## Band gap and minimum optical phonon frequency of crystals of four elements

Below are the band gap and minimum optical phonon frequency for 10 crystals of four elements. All values come from PBE calculations that I ran in the unnamed plane-wave code.

| crystal | band gap (eV) | min. optical phonon at Γ (cm⁻¹) |
|---|---|---|
| Sn3Pb3Te5S (Pmmm) | 0.0 | −84.33 |
| Hf2Si2PCl (P4mm) | 0.0 | 91.49 |
| SrZrGa2Ag2 (Imm2) | 0.0 | 53.14 |
| CaLaFe2O6 (Fm-3m) | 0.0 | −158.45 |
| AlInBiAs (R3m) | 0.0 | 37.89 |
| ScSbTeS2 (Imm2) | 0.6 | −68.30 |
| ZrHfGe2O8 (Pmmm) | 1.0 | 41.84 |
| KLiAu2S2 (Amm2) | 1.9 | −177.73 |
| BaMgTi2O6 (R3m) | 2.7 | −158.51 |
| SrCaHf2O6 (Pmm2) | 3.7 | 67.09 |

No crystal in the table exceeds Hf2Si2PCl in minimum optical phonon frequency (91.49 cm⁻¹), and none falls below KLiAu2S2 (−177.73 cm⁻¹). There is no consistent pattern linking band gap to minimum optical phonon frequency among these entries. The 3 crystals that contain hafnium have a mean minimum optical phonon frequency of 66.81 cm⁻¹. For the others the mean is −79.47 cm⁻¹.

Band gaps from PBE usually underestimate the measured values. In the phonon table below, I list imaginary frequencies as negative numbers. Any negative entry means the structure is not stable in this form.